## Worked example: work function and surface energy of films that contain gold

The table lists the work function and surface energy of 16 films that contain gold. All values were calculated with PBE in VASP 6.6.1.

```json
[
  {"crystal": "InAu(110)", "crystal structure": "P4/mmm", "film": "8.0 Å", "work function (eV)": 4.39, "surface energy (J/m²)": 0.33},
  {"crystal": "InAu2SnSb2(11-20)", "crystal structure": "R3m", "film": "7.3 Å", "work function (eV)": 4.27, "surface energy (J/m²)": 0.34},
  {"crystal": "Li2AuP(0001)", "crystal structure": "P6_3/mmc", "film": "3.9 Å", "work function (eV)": 1.50, "surface energy (J/m²)": 0.39},
  {"crystal": "AuSn(10-10)", "crystal structure": "NiAs type", "film": "15.3 Å", "work function (eV)": 4.14, "surface energy (J/m²)": 0.51},
  {"crystal": "Ga2Au(111)", "crystal structure": "antifluorite", "film": "14.3 Å", "work function (eV)": 4.19, "surface energy (J/m²)": 0.58},
  {"crystal": "CuAgAu2Sn2(100)", "crystal structure": "Immm", "film": "4.1 Å", "work function (eV)": 4.06, "surface energy (J/m²)": 0.59},
  {"crystal": "Ba2AuPtAs2(11-20)", "crystal structure": "P-6m2", "film": "6.7 Å", "work function (eV)": 3.37, "surface energy (J/m²)": 0.67},
  {"crystal": "NiAuSn2(11-20)", "crystal structure": "P-3m1", "film": "4.2 Å", "work function (eV)": 4.22, "surface energy (J/m²)": 0.69},
  {"crystal": "AgAu(11-20)", "crystal structure": "WC type", "film": "7.3 Å", "work function (eV)": 4.69, "surface energy (J/m²)": 0.89},
  {"crystal": "CuAu4(10-11)", "crystal structure": "R-3m", "film": "7.6 Å", "work function (eV)": 5.04, "surface energy (J/m²)": 0.90},
  {"crystal": "HfCdAu2Sn2(11-20)", "crystal structure": "R3m", "film": "9.2 Å", "work function (eV)": 4.36, "surface energy (J/m²)": 0.90},
  {"crystal": "Ni3Au2Sn2(001)", "crystal structure": "C2/m", "film": "10.0 Å", "work function (eV)": 4.36, "surface energy (J/m²)": 0.95},
  {"crystal": "TiAu3(100)", "crystal structure": "I4/mmm", "film": "4.3 Å", "work function (eV)": 4.92, "surface energy (J/m²)": 1.03},
  {"crystal": "LuZrAu4(100)", "crystal structure": "C2/m", "film": "13.3 Å", "work function (eV)": 4.83, "surface energy (J/m²)": 1.34},
  {"crystal": "Sc2Nb2AgAu(010)", "crystal structure": "Cm", "film": "7.6 Å", "work function (eV)": 3.60, "surface energy (J/m²)": 1.46},
  {"crystal": "Hf2Au(001)", "crystal structure": "I4/mmm", "film": "11.7 Å", "work function (eV)": 4.02, "surface energy (J/m²)": 2.74}
]
```

In this table, knowing the work function does not tell us much about the surface energy. A similar work function does not mean a similar surface energy. CuAgAu2Sn2(100) and Hf2Au(001) show this. Their work function values are 4.06 eV and 4.02 eV. Their surface energy values are 0.59 J/m² and 2.74 J/m².